Results for crystals of space group P4/mmm: density of states near the Fermi level and mean nearest-neighbour distance

Listed here are density of states near the Fermi level and mean nearest-neighbour distance for 9 crystals of space group P4/mmm. They were obtained from calculations with SIESTA 5.4.2 at the AM05 level. Unlike the other columns, the mean atomic mass is obtained from the formula and not computed.

```
crystal,DOS within 0.2 eV of the Fermi level (states/eV per atom),mean atomic mass (u),mean nearest-neighbour distance (Å)
CaSnBi2,0.5,144.19,3.42
LiCdAg6,0.3,95.82,2.84
Ta3AlRu2,0.7,128.66,2.73
Na2Mg3P2S,0.2,26.61,2.64
TaP4,0.4,60.97,2.30
Sr2NbSnO6,0.4,48.29,2.19
KLaNb2O6,0.3,45.98,2.17
Sr2TaRuO6,0.3,55.33,2.11
Al2SnPbO6,0.3,47.59,2.01
```

The largest mean nearest-neighbour distance in the table belongs to CaSnBi2 (3.42 Å), the smallest to Al2SnPbO6 (2.01 Å). The mean nearest-neighbour distance and the mean atomic mass broadly rise together: a larger mean nearest-neighbour distance usually comes with a higher mean atomic mass. Na2Mg3P2S and Sr2TaRuO6 do not follow this tendency. Na2Mg3P2S has the larger mean nearest-neighbour distance (2.64 Å against 2.11 Å), but its mean atomic mass (26.61 u) is lower than that of Sr2TaRuO6 (55.33 u).